**Density of states near the Fermi level, work function and surface energy of films that contain hafnium**

This table holds calculated density of states near the Fermi level, work function and surface energy for 11 films that contain hafnium. The method is PBE, and the program is VASP 6.6.1.

<table>
<tr><th>crystal</th><th>crystal structure</th><th>film</th><th>DOS within 0.2 eV of the Fermi level (states/eV per atom)</th><th>work function (eV)</th><th>surface energy (J/m²)</th></tr>
<tr><td>ZrHfNbN3(11-20)</td><td>P3m1</td><td>6.4 Å</td><td>0.55</td><td>3.1</td><td>2.5</td></tr>
<tr><td>HfTiH4(11-20)</td><td>R-3m</td><td>4.9 Å</td><td>0.51</td><td>3.2</td><td>1.6</td></tr>
<tr><td>HfTiC2(010)</td><td>Pmmn</td><td>4.5 Å</td><td>0.15</td><td>3.4</td><td>1.7</td></tr>
<tr><td>Zr2HfAl3Ni3(010)</td><td>Amm2</td><td>5.9 Å</td><td>0.96</td><td>3.6</td><td>2.1</td></tr>
<tr><td>HfVN2(001)</td><td>Pmmn</td><td>5.1 Å</td><td>0.76</td><td>3.6</td><td>2.3</td></tr>
<tr><td>Hf3CoPd2Ge3(010)</td><td>Amm2</td><td>5.9 Å</td><td>0.78</td><td>3.6</td><td>2.0</td></tr>
<tr><td>HfNbO4(001)</td><td>I4_1/a</td><td>5.2 Å</td><td>0.82</td><td>3.7</td><td>0.8</td></tr>
<tr><td>Hf2TaNbC4(010)</td><td>C2/m</td><td>4.8 Å</td><td>0.56</td><td>3.8</td><td>3.5</td></tr>
<tr><td>HfAl2(10-10)</td><td>P6_3/mmc</td><td>9.1 Å</td><td>0.50</td><td>3.9</td><td>1.7</td></tr>
<tr><td>HfOs2(10-10)</td><td>P6_3/mmc</td><td>4.5 Å</td><td>1.13</td><td>4.0</td><td>2.7</td></tr>
<tr><td>HfTiSi4(001)</td><td>P2/c</td><td>9.1 Å</td><td>0.49</td><td>4.6</td><td>1.7</td></tr>
</table>

The work function ranges from 3.1 eV for ZrHfNbN3(11-20) up to 4.6 eV for HfTiSi4(001). Sorting by work function does not bring the density of states near the Fermi level into any clear order.